Using PBE+D3(BJ) in VASP 6.6.1, we computed the density of states near the Fermi level, density and volume per atom of 18 crystals of space group P3m1. The table summarizes what came out. The mean atomic mass follows from the formula, so it does not depend on the method used.

```
crystal     mean atomic mass (u)  DOS within 0.2 eV of the Fermi level (states/eV per atom)  density (g/cm³)  volume per atom (Å³)
TaBiI                      172.3                                                      0.709            10.83                26.415
TaSnTe4                    135.0                                                      0.781             7.82                28.665
HfVPtTe6                   132.2                                                      0.507             8.44                26.016
Pt3Te3Se2S                 128.7                                                      0.331             9.97                21.441
Pt3Te2Se4                  128.5                                                      0.336            10.11                21.106
Re2Te2SeS                  123.1                                                      0.775             9.99                20.464
Hg2PCl                     116.9                                                      0.162             6.81                28.493
HfNbTe2Se2                 114.1                                                      0.674             7.63                24.841
AuBiPF                     114.0                                                      0.509             8.34                22.689
Ta2TeSe2S                  113.3                                                      0.800             8.76                21.478
HfMoTeSe3                  106.5                                                      0.398             7.83                22.571
TaBiSe2S2                  102.0                                                      0.706             7.58                22.359
ZrPtSe3S                    92.5                                                      0.160             7.04                21.835
ReSnTeS3                    88.1                                                      0.502             6.76                21.640
V2Te2SeS                    78.0                                                      0.716             6.34                20.441
VBiC2                       71.0                                                      0.491             7.67                15.372
HfTaVS6                     67.0                                                      0.351             5.92                18.791
Ti2TeS3                     53.3                                                      0.639             4.43                19.976
```

Of the crystals listed, TaSnTe4 has the largest volume per atom (28.665 Å³) and VBiC2 has the smallest volume per atom (15.372 Å³). Sorting by mean atomic mass and by volume per atom gives broadly similar orders, since crystals with a higher mean atomic mass tend to have a larger volume per atom. When Pt3Te2Se4 and HfMoTeSe3 are compared, the tendency is reversed: Pt3Te2Se4 has the higher mean atomic mass, 128.5 u against 106.5 u, yet its volume per atom is smaller, 21.106 Å³ against 22.571 Å³.